I computed the lattice parameter c, formation energy and mean nearest-neighbour distance of 12 crystals of space group I-42m at the N12 level with VASP, and the table below summarizes the values.

```
crystal      c (Å)  formation energy (eV/atom)  mean nearest-neighbour distance (Å)
CdCu2PbTe4  12.459                     −0.1196                                 2.65
CdCu2SnTe4  12.292                     −0.1903                                 2.63
Ca2InAgSe4  12.280                     −0.9476                                 2.66
TiCdCu2Te4  12.153                     −0.2344                                 2.61
Mg2InAgSe4  11.695                     −0.6875                                 2.57
AlCd2AuSe4  11.657                     −0.4484                                 2.48
AlCd2AgSe4  11.556                     −0.5187                                 2.48
LiAlCd2Se4  11.387                     −0.7375                                 2.47
Cu2HgSbS4   11.068                     −0.1115                                 2.36
Cu2AgSbS4   10.630                     −0.1525                                 2.33
LiCu2SbS4   10.551                     −0.3954                                 2.31
NaCu2SbS4   10.177                     −0.3517                                 2.37
```

The lattice parameter c ranges from 10.177 Å for NaCu2SbS4 to 12.459 Å for CdCu2PbTe4. There is a general tendency for the mean nearest-neighbour distance to be larger when the lattice parameter c is larger. The tendency does not hold for Cu2AgSbS4 and NaCu2SbS4. The lattice parameter c of Cu2AgSbS4 is larger (10.630 Å, against 10.177 Å for NaCu2SbS4). Its mean nearest-neighbour distance is smaller (2.33 Å, against 2.37 Å). I find a mean lattice parameter c of 10.607 Å for the 4 crystals that contain sulfur, and 11.935 Å for the rest. Calculations of this kind cannot tell whether every crystal listed here can be synthesised, and some are known only as computed structures.